# Computed densities of states near the Fermi level for crystals that contain tantalum

The values below are calculated with SCAN in VASP 6.6.1 and cover the densities of states near the Fermi level of 8 crystals that contain tantalum. The calculations start from structures relaxed with r2SCAN. Unlike the other columns, the mean atomic mass comes directly from the formula rather than from the calculations.

```
crystal             DOS within 0.2 eV of the Fermi level (states/eV per atom)  mean atomic mass (u)
Ta2WCN2 (Pm)                                                            0.134                    98
Ta2NbWC4 (P-6m2)                                                        0.619                    86
TaNbWC3 (P3m1)                                                          0.391                    82
TaCo6Mo (P-6m2)                                                         0.907                    79
Zr2Ta2VN5 (P-6m2)                                                       0.398                    67
TaCrN2 (Imm2)                                                           0.519                    65
Ba2TiTaO6 (P4/mmm)                                                      0.226                    60
TiTaSn2O6 (P4/mmm)                                                      0.338                    56
```

Knowing the mean atomic mass of a crystal here says little about its density of states near the Fermi level. With 0.907 states/eV per atom, TaCo6Mo tops the table in density of states near the Fermi level, and Ta2WCN2 comes last with 0.134 states/eV per atom.